### Calculated defect formation energy, maximum atomic spin moment and maximum gap near the Fermi level for point defects in crystals that contain zinc

For 6 point defects in crystals that contain zinc we calculated defect formation energy, maximum atomic spin moment and maximum gap near the Fermi level with PBEsol, using SIESTA, and collected the results in the table.

```
crystal    crystal structure                                      defect  defect formation energy (eV)  max. spin moment of an atom (μB)  max. gap near the Fermi level (eV)
ZnAlInO4                Imma                Zn vacancy, cell of 27 atoms                         6.410                               0.5                                1.87
InGaZnO4                 R3m            F interstitial, cell of 29 atoms                        -0.079                               0.1                                1.46
MgZn3O4                 Amm2  Zn vacancy (site 1 of 2), cell of 31 atoms                         6.215                               0.4                                1.38
TiZnO3                   R-3                Ti vacancy, cell of 39 atoms                        14.788                               0.5                                2.71
MgZn4O5                  R3m  Zn vacancy (site 2 of 4), cell of 29 atoms                         6.046                               0.4                                1.13
MgZnGe2O6                 R3  Ge vacancy (site 1 of 2), cell of 39 atoms                        10.552                               0.5                                2.60
```

The largest maximum gap near the Fermi level in the table belongs to the Ti vacancy in TiZnO3, at 2.71 eV. At the other end is the Zn vacancy in MgZn4O5, with 1.13 eV. In most pairs, the crystal with the higher defect formation energy also has the larger maximum gap near the Fermi level. The Zn vacancy in MgZn3O4 and the F interstitial in InGaZnO4 go against this. The defect formation energy is 6.215 eV for the Zn vacancy in MgZn3O4 and -0.079 eV for the F interstitial in InGaZnO4, while the maximum gap near the Fermi level is 1.38 eV for the Zn vacancy in MgZn3O4 and 1.46 eV for the F interstitial in InGaZnO4, so the Zn vacancy in MgZn3O4 has the smaller maximum gap near the Fermi level despite its higher defect formation energy. All defects here are neutral. Their energies are given for atoms exchanged with the pure elements.